**Point defects in crystals that contain arsenic: density of states near the Fermi level, change in volume per atom and distance to the site's neighbours**

We ran PBEsol calculations in VASP 6.6.1 for 9 point defects in crystals that contain arsenic and report their density of states near the Fermi level, change in volume per atom and distance to the site's neighbours in the following table.

```
crystal,crystal structure,defect,DOS within 0.4 eV of the Fermi level (states/eV per atom),change in volume (%),mean distance to neighbours (Å)
Na5Cd2As3,I4/mmm,20% Ba,0.3,11.6,3.38
WMoAs2P2,Cm,25% Te,0.3,4.3,2.66
In2AsN,R3m,12.5% Sn,0.2,1.2,2.27
LiCoAs,P4/nmm,12.5% Ga,0.7,0.3,2.65
CdPd5As,P4/mmm,20% Zn,0.3,-0.1,2.81
BeGeAs2,R3m,"Si-doped, cell of 28 atoms",0.1,-0.6,2.38
ZrCuSiAs,P4/nmm,12.5% Ni,0.3,-0.8,2.65
BaPd2As2,P4/mmm,16.7% K,0.5,-1.1,3.46
In2SbAs,R3m,"Ge-doped, cell of 28 atoms",0.1,-1.6,2.60
```

As a rule, the density of states near the Fermi level tends to be higher where the distance to the site's neighbours is larger. Against the tendency, the density of states near the Fermi level of Na5Cd2As3 with 20% Ba is lower than that of LiCoAs with 12.5% Ga (0.3 states/eV per atom against 0.7 states/eV per atom), even though Na5Cd2As3 with 20% Ba has the larger distance to the site's neighbours (3.38 Å against 2.65 Å).

WMoAs2P2 with 25% Te and LiCoAs with 12.5% Ga have nearly the same distance to the site's neighbours (2.66 Å and 2.65 Å), but clearly different density of states near the Fermi level: 0.3 states/eV per atom against 0.7 states/eV per atom. At the top of the range in distance to the site's neighbours sits BaPd2As2 with 16.7% K with 3.46 Å, and at the bottom In2AsN with 12.5% Sn with 2.27 Å.